### Density of states near the Fermi level and formation energy calculated for crystals that contain tungsten

We consider 13 crystals that contain tungsten. Their density of states near the Fermi level and formation energy were calculated at the PBEsol level with Quantum ESPRESSO 7.5 and are listed in the table. Unlike the other columns, the mean atomic mass is fixed by the formula and was not calculated.

| crystal | mean atomic mass (u) | DOS within 0.2 eV of the Fermi level (states/eV per atom) | formation energy (eV/atom) |
|---|---|---|---|
| CrW (Cmmm) | 117.92 | 0.7 | 0.1194 |
| NbV2W (Heusler) | 94.66 | 1.3 | −0.0142 |
| TaCo6W (P4/mmm) | 89.80 | 0.9 | −0.1649 |
| TiNb3WC5 (R3m) | 57.05 | 0.3 | −0.5517 |
| TiAl2W (Pmmm) | 71.42 | 0.5 | −0.2234 |
| PtRhW6 (P4/mmm) | 175.13 | 0.9 | 0.0498 |
| Ta2W3Mo (Cmm2) | 168.23 | 0.5 | −0.0443 |
| HfAlWC (P-6m2) | 100.33 | 0.5 | −0.4096 |
| Re2W (Fmmm) | 185.42 | 0.9 | 0.1932 |
| AlCo2W (Heusler) | 82.17 | 1.1 | −0.1568 |
| TaRu3W4 (P4/mmm) | 152.44 | 0.9 | 0.0689 |
| Ru3W3P2 (Pm) | 114.58 | 0.7 | −0.1042 |
| VWCO (P3m1) | 65.70 | 0.9 | −0.5455 |

The mean atomic mass and the formation energy broadly rise together: a higher mean atomic mass usually goes with a higher formation energy. HfAlWC runs against this trend. Its mean atomic mass is higher than that of AlCo2W (100.33 u against 82.17 u), yet its formation energy is lower (−0.4096 eV/atom against −0.1568 eV/atom). The formation energy ranges from −0.5517 eV/atom for TiNb3WC5 to 0.1932 eV/atom for Re2W. Averaged over the 3 crystals that contain carbon, the formation energy is −0.5023 eV/atom. For the remaining crystals, the average is −0.0276 eV/atom.